For 11 films with (11-20) faces that contain oxygen we calculated the net spin moment per atom and electron affinity with PBEsol, using VASP 6.6.1. The results are collected in the table below.

| crystal | crystal structure | film | net moment per atom (μB) | electron affinity (eV) |
|---|---|---|---|---|
| TiSbO3(11-20) | R3m | 5.6 Å | 0.2 | 3.592 |
| KMgNiIO6(11-20) | P312 | 5.2 Å | 0.2 | 5.786 |
| Mg3Zn5Ni2O10(11-20) | – | 8 Å, Ni at the surface | 0.2 | 5.073 |
| MgNiO2(11-20) | R-3m | 4.5 Å | 0.3 | 3.932 |
| AmRbO2F2(11-20) | R-3m | 6.3 Å | 0.7 | 3.544 |
| ZnCoSO(11-20) | P3m1 | 6.9 Å | 0.8 | 5.100 |
| CaFeSO(11-20) | P6_3mc | 3.7 Å | 1.0 | 3.624 |
| LaGdO3(11-20) | P3m1 | 3.8 Å | 1.4 | 1.585 |
| KGdO2(11-20) | R-3m | 3.5 Å | 1.8 | 1.410 |
| Gd2SeO2(11-20) | P-3m1 | 3.9 Å | 2.8 | 2.771 |
| Gd2O3(11-20) | P-3m1 | 3.7 Å | 2.8 | 1.893 |

Splitting the table by whether the crystals contain gadolinium gives a mean net spin moment per atom of 2.2 μB for those 4 crystals and 0.5 μB for the rest. The table shows an inverse tendency between electron affinity and net spin moment per atom. A larger electron affinity mostly comes with a smaller net spin moment per atom. ZnCoSO(11-20) and TiSbO3(11-20) go against this tendency. The electron affinity of ZnCoSO(11-20) (5.100 eV) is larger than that of TiSbO3(11-20) (3.592 eV), yet its net spin moment per atom (0.8 μB) is larger than the net spin moment per atom of TiSbO3(11-20) (0.2 μB). CaFeSO(11-20) and AmRbO2F2(11-20) are a further exception. The electron affinity is larger for CaFeSO(11-20) (3.624 eV) than for AmRbO2F2(11-20) (3.544 eV), but the net spin moment per atom does not follow, since 1.0 μB for CaFeSO(11-20) is larger than 0.7 μB for AmRbO2F2(11-20).